For 9 crystals that contain oxygen, mean nearest-neighbour distance, density of states near the Fermi level and band gap were calculated with PBEsol using the unnamed plane-wave code. The results are listed below.

```
crystal    structure  mean nearest-neighbour distance (Å)  DOS within 0.2 eV of the Fermi level (states/eV per atom)  band gap (eV)
BaPdS2O         Cmcm                                 2.28                                                       0.49            0.0
Ba2MgCrO6     P4/mmm                                 2.06                                                       0.34            0.0
TiNbPb2O6     P4/mmm                                 2.13                                                       0.24            0.0
BaHfFe2O6     P4/mmm                                 2.01                                                       0.52            0.0
PaBa2SmO6      Fm-3m                                 2.36                                                       0.93            0.0
Li2FeCoO4      I-4m2                                 1.91                                                       0.62            0.0
HfTiCO        P4/mmm                                 2.19                                                       0.39            0.0
FeO        rock salt                                 2.12                                                       0.63            0.0
SrCaRuO4        I4mm                                 2.06                                                       0.45            0.0
```

PaBa2SmO6 has the largest mean nearest-neighbour distance, 2.36 Å, and Li2FeCoO4 the smallest, 1.91 Å. Across these crystals, density of states near the Fermi level and mean nearest-neighbour distance vary without a clear connection. Calculations with PBEsol usually give band gaps below the measured ones.